The table below lists the change in volume per atom, maximum gap near the Fermi level and distance to the site's neighbours of 9 point defects in crystals that contain calcium, all calculated with r2SCAN in VASP.

| crystal | crystal structure | defect | change in volume (%) | max. gap near the Fermi level (eV) | mean distance to neighbours (Å) |
|---|---|---|---|---|---|
| Ca3SnO | Pm-3m | 25% Bi | 0.21 | 0.3 | 3.452 |
| CaZn3O4 | Amm2 | 6.25% N | 0.62 | 1.4 | 2.076 |
| Ca2Ge | Pnma | 25% As | -0.10 | 0.9 | 3.226 |
| SrCa4S5 | R-3m | Br-doped, cell of 30 atoms | 0.54 | 2.9 | 3.031 |
| CaZrO3 | cubic perovskite | 12.5% Nb | -1.05 | 3.4 | 2.005 |
| CaO | rock salt | 6.25% Ge | 6.16 | 1.4 | 2.667 |
| RbCaF3 | cubic perovskite | Ra-doped, cell of 35 atoms | 2.13 | 7.2 | 3.001 |
| Ca4As2O | I4/mmm | 10% Sn | 1.60 | 0.8 | 3.249 |
| CaClF | P4/nmm | Sr-doped, cell of 24 atoms | 2.12 | 6.3 | 2.482 |

Crystals with a larger maximum gap near the Fermi level tend to have a smaller distance to the site's neighbours, though the rule is not without exceptions. Exceptions exist, and Ra-doped RbCaF3 and CaZn3O4 with 6.25% N provide one. Although Ra-doped RbCaF3 has the larger maximum gap near the Fermi level of the two, 7.2 eV against 1.4 eV, its distance to the site's neighbours of 3.001 Å is larger than that of CaZn3O4 with 6.25% N, 2.076 Å. The maximum gap near the Fermi level spans a range from 0.3 eV for Ca3SnO with 25% Bi up to 7.2 eV for Ra-doped RbCaF3. It is useful to split the table. The 5 crystals that contain oxygen average 1.5 eV in maximum gap near the Fermi level, while the others average 4.3 eV.